## Maximum gap near the Fermi level and maximum atomic spin moment across point defects in crystals that contain oxygen

This entry records maximum gap near the Fermi level and maximum atomic spin moment for 12 point defects in crystals that contain oxygen. None of the values are measured: each comes from an RPBE calculation in VASP. The geometries used here come from an earlier relaxation with r2SCAN.

```
crystal    crystal structure                                      defect  max. gap near the Fermi level (eV)  max. spin moment of an atom (μB)
LaYP2O8                I-4m2   P vacancy (site 2 of 2), cell of 35 atoms                                2.68                             1.127
ScTaO4                  P2/c         Ta-on-Sc antisite, cell of 24 atoms                                3.61                             0.898
Li2TaNbO6                 R3         Li-on-Ta antisite, cell of 40 atoms                                2.53                             0.829
Sr2GaSbO6               I4/m                Sb vacancy, cell of 39 atoms                                2.18                             0.553
ScAl2InO6                 R3  Al vacancy (site 2 of 2), cell of 39 atoms                                3.18                             0.422
ZrHfTi2O8                 Pm                   P-doped, cell of 24 atoms                                0.94                             0.344
Sr3As2O8                R-3m                  Sn-doped, cell of 26 atoms                                3.32                             0.269
Ag2ReTcO8                I-4  Ag vacancy (site 1 of 2), cell of 23 atoms                                1.99                             0.208
LaAlO3                I4/mcm                Al vacancy, cell of 39 atoms                                3.58                             0.204
Mg7ZnO8                 Cmmm  Mg vacancy (site 3 of 4), cell of 63 atoms                                3.77                             0.190
Ge2SnO6                   C2                  Bi-doped, cell of 36 atoms                                1.58                             0.184
MgCdSn2O6                 R3                  Bi-doped, cell of 40 atoms                                0.94                             0.134
```

Although the maximum gap near the Fermi level of the Ta-on-Sc antisite in ScTaO4 (3.61 eV) is close to that of the Al vacancy in LaAlO3 (3.58 eV), the maximum atomic spin moment is quite different, 0.898 μB for the Ta-on-Sc antisite in ScTaO4 and 0.204 μB for the Al vacancy in LaAlO3. In this table there is no clear relation between maximum gap near the Fermi level and maximum atomic spin moment.